**Computed density of states near the Fermi level and distance to the site's neighbours for point defects in crystals that contain tungsten**

We calculated the density of states near the Fermi level and distance to the site's neighbours of 6 point defects in crystals that contain tungsten with HSE06, using the unnamed code, and collect the results here.

| crystal | crystal structure | defect | DOS within 0.4 eV of the Fermi level (states/eV per atom) | mean distance to neighbours (Å) |
|---|---|---|---|---|
| W2N3 | – | O-doped, sheet, cell of 35 atoms | 0.214 | 2.06 |
| W | bcc | La-doped, cell of 32 atoms | 0.348 | 2.80 |
| Ta2NbW5 | P2/m | 12.5% Hf | 0.513 | 2.82 |
| WMoSi2Ge2 | Amm2 | Zr-doped, cell of 36 atoms | 0.183 | 2.71 |
| WMo | CsCl type | 25% Pb | 0.631 | 2.77 |
| WSi2 | I4/mmm | Ga-doped, cell of 27 atoms | 0.145 | 2.67 |

Crystals with a larger distance to the site's neighbours mostly have a higher density of states near the Fermi level as well, though the trend is not strict. The trend does not hold for La-doped W and WMo with 25% Pb. With 2.80 Å against 2.77 Å, La-doped W has the larger distance to the site's neighbours, and still its density of states near the Fermi level, at 0.348 states/eV per atom, is lower than that of WMo with 25% Pb, at 0.631 states/eV per atom. A similar distance to the site's neighbours does not mean a similar density of states near the Fermi level. For La-doped W and WMo with 25% Pb the distance to the site's neighbours is 2.80 Å and 2.77 Å, but the density of states near the Fermi level is 0.348 states/eV per atom and 0.631 states/eV per atom. The distance to the site's neighbours is largest for Ta2NbW5 with 12.5% Hf, with 2.82 Å, and smallest for O-doped W2N3, with 2.06 Å.